Computed density, elastic constant C44 and elastic constant C33 for crystals that contain germanium

The table lists the density, elastic constant C44 and elastic constant C33 of 14 crystals that contain germanium, calculated with PET-OMAD-S in UPET 0.3.1.

```
crystal     structure  density (g/cm³)  C44 (GPa)  C33 (GPa)
PdWGe           P-62m             13.5         97     306.92
Si3GeSnC3         R3m              4.6         78     300.59
CdGeO3            R-3              6.8         33     221.13
Li9Ge4       P6_3/mmc              3.0         20     105.18
ZnCuAgGeS4        I-4              4.7         37     101.23
ZnCu2GeS4       I-42m              4.5         47     109.48
Ga4GeSn3        I-42m              6.8          3      93.18
Ge7Pb5             P3              7.1         16      78.70
GeSn2Pb          P3m1              6.5         11      73.67
Ge2Sn3C         I-4m2              6.0         34      95.70
Pt2Ge          I4/mmm             15.6         54     211.80
Ge4TeS3          R-3m              5.2         58      90.02
GeTe              R3m              6.4         41      46.53
Ge2C         I4_1/amd              5.8         87     195.88
```

The density and the elastic constant C44 of these crystals do not appear to be related in any systematic way. The density ranges from 3.0 g/cm³ for Li9Ge4 to 15.6 g/cm³ for Pt2Ge.

Calculations of this kind do not establish whether all of these crystals can be made, and some of them exist only on paper.